**Films with (0001) faces: work function and density of states near the Fermi level**

Work function and density of states near the Fermi level, calculated with r2SCAN in GPAW, for 11 films with (0001) faces. Values are below. Before these runs, all structures were relaxed with PBE.

```
crystal	crystal structure	film	work function (eV)	DOS within 0.2 eV of the Fermi level (states/eV per atom)
Zr(0001)	P6/mmm	14.7 Å	3.332	0.952
CuS(0001)	P6_3/mmc	22.0 Å	3.757	0.249
TiAg(0001)	–	9 Å, Ag at the surface	3.793	0.957
Pb(0001)	–	15 Å, Pb at the surface	3.812	0.674
LiAg2(0001)	P-3m1	20.6 Å	3.926	0.272
Ag(0001)	–	14 Å, Ag at the surface	4.379	0.290
Ag2Au(0001)	CdI2 type	21.7 Å	4.536	0.283
Ti(0001)	–	9 Å, Ti at the surface	4.546	1.603
Re(0001)	P6_3/mmc	4.5 Å	4.762	0.864
GaCu3(0001)	P6_3/mmc	6.4 Å	4.788	0.409
PtRu(0001)	–	9 Å, Pt at the surface	5.426	0.938
```

Work function and density of states near the Fermi level do not follow each other here in any clear way.